Films that contain nickel: maximum atomic spin moment and work function

Calculations with PBEsol in VASP 6.6.1 supply the maximum atomic spin moment and work function of the 9 films that contain nickel shown below.

| crystal | crystal structure | film | max. spin moment of an atom (μB) | work function (eV) |
|---|---|---|---|---|
| FeNi2Pt2(10-11) | R-3m | 6.9 Å | 2.80 | 5.26 |
| Mn2NiAuSb2(11-20) | R3m | 4.3 Å | 4.03 | 4.45 |
| Mn2CoNiP2(100) | Pmn2_1 | 3.4 Å | 3.10 | 4.66 |
| CoNi2Cu(110) | Pmm2 | 6.0 Å | 1.76 | 5.09 |
| TiNiO3(0001) | R-3 | 9.0 Å | 1.45 | 5.45 |
| CoNiPd(11-20) | – | 8 Å, Pd at the surface | 1.98 | 4.63 |
| MnFe2Co3Ni(100) | – | 10 Å, Mn at the surface | 3.51 | 4.33 |
| NiCu(10-10) | R-3m | 5.7 Å | 0.57 | 4.85 |
| FeNiPd(010) | Imm2 | 5.3 Å | 3.05 | 4.63 |

The largest work function in the table belongs to TiNiO3(0001) (5.45 eV). The smallest is that of MnFe2Co3Ni(100) (4.33 eV). As a rule, the maximum atomic spin moment and the work function move in opposite directions in this table, although individual crystals may depart from this. An exception is found in FeNi2Pt2(10-11) and NiCu(10-10). The maximum atomic spin moment of FeNi2Pt2(10-11) is larger (2.80 μB against 0.57 μB), but its work function, at 5.26 eV, is larger than that of NiCu(10-10), at 4.85 eV. The mean work function is 4.48 eV for the 3 crystals that contain manganese, as against 4.98 eV for the rest of the table.